We ran PBE calculations in VASP for 10 crystals of space group P-4m2 that contain oxygen, and the table gives their volume per atom and density. The column for mean atomic mass is taken from the formula, not from the calculations.

```
crystal  volume per atom (Å³)  mean atomic mass (u)  density (g/cm³)
B2N3O                    8.59                 13.27              2.6
TiO2                    10.12                 26.62              4.4
Mg2ZnO3                 11.35                 27.00              4.0
MgZn2O3                 11.47                 33.84              4.9
MgZn5O6                 12.34                 37.27              5.0
Ti3SnO8                 12.36                 32.53              4.4
Cr2PbO3                 13.97                 59.86              7.1
TlPO2                   15.80                 66.84              7.0
La2NbO3                 16.70                 69.79              6.9
MgSn2O3                 17.02                 51.62              5.0
```

- No crystal here exceeds the density of Cr2PbO3, which is 7.1 g/cm³, and none falls below that of B2N3O, which is 2.6 g/cm³.
- Crystals with a higher mean atomic mass mostly have a higher density as well.
- An exception appears with La2NbO3 (mean atomic mass 69.79 u, density 6.9 g/cm³) and Cr2PbO3 (mean atomic mass 59.86 u, density 7.1 g/cm³): the crystal with the higher mean atomic mass, La2NbO3, has the lower density.